Here 9 crystals that contain lead are set side by side by their minimum optical phonon frequency and mean nearest-neighbour distance. Every value was computed with MACE-MPA-0 using MACE 0.3.16.

```
crystal,min. optical phonon at Γ (cm⁻¹),mean nearest-neighbour distance (Å)
ZrNbPb2O6 (P4mm),20.8,2.13
NbRuPb2O6 (I4/m),-51.1,2.16
NiWPb2O6 (I4/m),-56.6,2.11
ZrHfPb2O6 (I4mm),-65.8,2.15
ZnPb3Te2S2 (P4/mmm),-88.0,3.03
BaSrZrPbO6 (Pmmm),-130.3,2.29
BaSrPb2O6 (Fm-3m),-185.2,2.34
Pd2PbO3 (Cmmm),-224.9,2.14
ZrAl2PbO6 (R32),-245.6,2.00
```

ZrAl2PbO6 has the lowest minimum optical phonon frequency in the table (-245.6 cm⁻¹), and ZrNbPb2O6 the highest (20.8 cm⁻¹). No consistent relation between the mean nearest-neighbour distance and the minimum optical phonon frequency emerges from these values. Any negative value among the phonon frequencies in the table should be read as an imaginary frequency. Such a frequency signals that the structure cannot remain stable in the form shown. Calculations like these do not establish that every crystal listed can be made, and some exist only as theoretical proposals.